For 7 crystals of three elements, the table gives effective hole mass and minimum direct gap as calculated with vdW-DF-cx in VASP. The crystal structures come from an earlier relaxation with rVV10.

```
crystal,hole mass (mₑ),minimum direct gap (eV)
In2ICl (Amm2),0.33,1.29
Tl2ICl (Amm2),0.37,1.70
ZnSn3O4 (P4mm),0.95,1.64
CdSn3O4 (P4mm),0.99,1.29
MgSn3O4 (P4mm),1.05,1.79
GePbO2 (P4/nmm),1.09,1.59
GeSn3O4 (P4mm),1.71,1.58
```

Sorting by minimum direct gap leaves the effective hole mass without any clear pattern. The minimum direct gap hardly differs between GePbO2 (1.59 eV) and GeSn3O4 (1.58 eV), while the effective hole mass does (1.09 mₑ against 1.71 mₑ).